For 16 crystals of space group P3m1 that contain nitrogen, we calculated lattice parameter a, formation energy and Poisson's ratio with PET-OMat-S+D3(BJ) as implemented in UPET, and the results are collected below.

| crystal | a (Å) | formation energy (eV/atom) | Poisson's ratio |
|---|---|---|---|
| GaAlN2 | 3.150 | -1.080 | 0.243 |
| ScAlGaN3 | 3.023 | -1.188 | 0.248 |
| YScAlN3 | 3.180 | -1.674 | 0.249 |
| Sc2Ga3InN6 | 3.116 | -0.743 | 0.253 |
| YScInN3 | 3.327 | -1.285 | 0.259 |
| AlBN2 | 2.853 | -1.089 | 0.262 |
| Ga2InN3 | 3.307 | -0.359 | 0.268 |
| GaInN2 | 3.372 | -0.259 | 0.273 |
| InAlN2 | 3.310 | -0.680 | 0.281 |
| Al2GaP2N | 3.591 | -0.484 | 0.283 |
| ScGaInN3 | 3.176 | -0.686 | 0.287 |
| AlGaPN | 3.467 | -0.439 | 0.287 |
| AlGa2In3N6 | 3.353 | -0.395 | 0.293 |
| YScGaN3 | 3.239 | -1.341 | 0.320 |
| YAlN2 | 3.444 | -1.374 | 0.373 |
| ZnCdNCl | 3.746 | -0.195 | 0.421 |

For the Poisson's ratio, the extremes are ZnCdNCl (0.421) and GaAlN2 (0.243). The lattice parameter a and the Poisson's ratio tend to go up together: where the lattice parameter a is larger, the Poisson's ratio is mostly higher as well. The tendency does not hold for YScInN3 and ScGaInN3. The lattice parameter a is 3.327 Å for YScInN3 and 3.176 Å for ScGaInN3, while the Poisson's ratio is 0.259 and 0.287 respectively, so the Poisson's ratio of YScInN3 is lower.